### Minimum optical phonon frequency, maximum zone-centre phonon frequency without LO shift and lattice parameter c in a set of crystals of space group Cm that contain oxygen

For 6 crystals of space group Cm that contain oxygen, I calculated minimum optical phonon frequency, maximum zone-centre phonon frequency without LO shift and lattice parameter c with PET-OMAD-S in UPET 0.3.1, and the table collects them. Keep in mind that the mean atomic mass is simply worked out from the formula.

| crystal | min. optical phonon at Γ (cm⁻¹) | max. phonon at Γ, no LO shift (cm⁻¹) | mean atomic mass (u) | c (Å) |
|---|---|---|---|---|
| HfWO5 | 68.4 | 897.67 | 63.2 | 3.89 |
| ReW3O12 | -27.8 | 1003.38 | 58.1 | 3.82 |
| W3MoO12 | -54.7 | 1019.53 | 52.5 | 3.89 |
| CrW3O12 | -59.1 | 1022.52 | 49.7 | 3.84 |
| Zn3CdO4 | 57.7 | 526.81 | 46.6 | 5.76 |
| Al3GaO6 | 156.7 | 793.91 | 24.7 | 5.69 |

Mostly, the crystals with a higher minimum optical phonon frequency show a lower maximum zone-centre phonon frequency without LO shift. Against the tendency, HfWO5 and Zn3CdO4 stand the other way round in maximum zone-centre phonon frequency without LO shift: HfWO5 has the higher minimum optical phonon frequency (68.4 cm⁻¹ vs. 57.7 cm⁻¹), but a maximum zone-centre phonon frequency without LO shift of 897.67 cm⁻¹, which is higher than 526.81 cm⁻¹. The highest maximum zone-centre phonon frequency without LO shift in the table belongs to CrW3O12 at 1022.52 cm⁻¹, and the lowest to Zn3CdO4 at 526.81 cm⁻¹.

Imaginary phonon frequencies show up as negative values in the table. Whenever one appears, the structure is not stable in the form that was calculated.